The table below lists the outward shift of the neighbours and maximum shift of a host atom of 8 point defects in crystals that contain aluminium, which I calculated with SevenNet-l3i5+D3(BJ) in SevenNet 0.13.0.

| crystal | crystal structure | defect | mean outward shift of neighbours (Å) | max. shift of a host atom (Å) |
|---|---|---|---|---|
| Al2CdSnO6 | P-3m1 | O vacancy (next to 1 Al), cell of 29 atoms | 0.556 | 0.57 |
| AlGaO3 | Cm | Ga vacancy (6-fold site), cell of 29 atoms | 0.148 | 0.33 |
| Al2AsP | P-4m2 | Al-on-As antisite, cell of 32 atoms | 0.096 | 0.11 |
| Al7GaAs4P4 | Pmm2 | As-on-P antisite (next to 4 Al), cell of 32 atoms | 0.079 | 0.08 |
| GaAlAs2 | R3m | As-on-Ga antisite, cell of 28 atoms | 0.057 | 0.06 |
| AlAs | wurtzite | As-on-Al antisite, cell of 36 atoms | 0.040 | 0.04 |
| GaAlP2 | P-4m2 | Al-on-Ga antisite, cell of 32 atoms | -0.015 | 0.01 |
| Al2GaN3 | Cm | N vacancy (site 2 of 6), cell of 35 atoms | -0.069 | 0.11 |

Crystals with a larger maximum shift of a host atom mostly had a larger outward shift of the neighbours as well. One exception was the N vacancy in Al2GaN3: its maximum shift of a host atom was larger than that of the As-on-Ga antisite in GaAlAs2 (0.11 Å against 0.06 Å), yet its outward shift of the neighbours was smaller (-0.069 Å against 0.057 Å). In terms of outward shift of the neighbours, the O vacancy in Al2CdSnO6 was at the top with 0.556 Å and the N vacancy in Al2GaN3 at the bottom with -0.069 Å.